Computed band gap, mean nearest-neighbour distance and formation energy of crystals of space group P-3m1 that contain sulfur

This table collects calculated band gap, mean nearest-neighbour distance and formation energy for 9 crystals of space group P-3m1 that contain sulfur. The method throughout is PBE+D3(BJ), and the program is CP2K. Unlike the other columns, the mean atomic mass was not calculated but simply taken from the formula.

| crystal | band gap (eV) | mean nearest-neighbour distance (Å) | mean atomic mass (u) | formation energy (eV/atom) |
|---|---|---|---|---|
| BaNa2S2 | 2.9 | 2.89 | 49 | −1.615 |
| BaLi2S2 | 2.8 | 2.55 | 43 | −1.741 |
| K2BaS2 | 2.7 | 3.10 | 56 | −1.594 |
| Cs6Cu2SO | 1.6 | 3.12 | 97 | −0.338 |
| Ca6SeSO4 | 1.2 | 2.53 | 35 | −2.642 |
| BaAg2S2 | 0.8 | 2.75 | 83 | −0.953 |
| Bi3Te2S | 0.0 | 3.01 | 152 | −0.241 |
| Mg6SeSO4 | 0.0 | 2.27 | 27 | −1.983 |
| Zn6SeSO4 | 0.0 | 2.26 | 47 | −0.910 |

The mean nearest-neighbour distance ranges from 2.26 Å for Zn6SeSO4 to 3.12 Å for Cs6Cu2SO. As a rule, crystals with a higher mean atomic mass also have a larger mean nearest-neighbour distance, though the tendency is not strict. Compare Zn6SeSO4 with Ca6SeSO4: the mean atomic mass of Zn6SeSO4 is higher (47 u against 35 u), while its mean nearest-neighbour distance is smaller (2.26 Å against 2.53 Å). This runs against the tendency.